This table gives calculated longitudinal speed of sound and mean nearest-neighbour distance for 18 crystals of space group Pmm2. The calculations used MACE-MPA-0 and were run in MACE.

```
crystal	longitudinal speed of sound (km/s)	mean nearest-neighbour distance (Å)
TiMoN2	8.9	2.15
TiNbCN	7.8	2.21
TaNb3P4	6.8	2.51
Ta2WMoC4	6.5	2.22
CrNi6Mo	6.2	2.50
TaNbP2	6.1	2.51
ZrHf2CrN4	6.1	2.19
AlCuRu2	5.9	2.61
KScZr2O6	5.7	2.11
GaB3SbAs3	5.5	2.19
MnFe2Ni6Pt3	5.3	2.56
MnCoCuPd	5.1	2.53
Zr2Pt2Si3Ge	4.8	2.58
Ti2AgPd	4.5	2.77
ZnSnSbP	4.0	2.53
In4SbAs2P	3.9	2.65
Zn2Cd2Te2SeS	3.6	2.56
In3Ag3Sb2	2.7	2.84
```

The highest longitudinal speed of sound belongs to TiMoN2 (8.9 km/s), the lowest to In3Ag3Sb2 (2.7 km/s). There is a general tendency for the mean nearest-neighbour distance to be smaller when the longitudinal speed of sound is higher. The tendency does not hold for TaNb3P4 and KScZr2O6: TaNb3P4 has the higher longitudinal speed of sound of the two, 6.8 km/s against 5.7 km/s, but its mean nearest-neighbour distance, 2.51 Å, is larger than that of KScZr2O6, 2.11 Å. Taken as a group, the 3 crystals that contain nitrogen average 7.6 km/s in longitudinal speed of sound. The others average 5.1 km/s.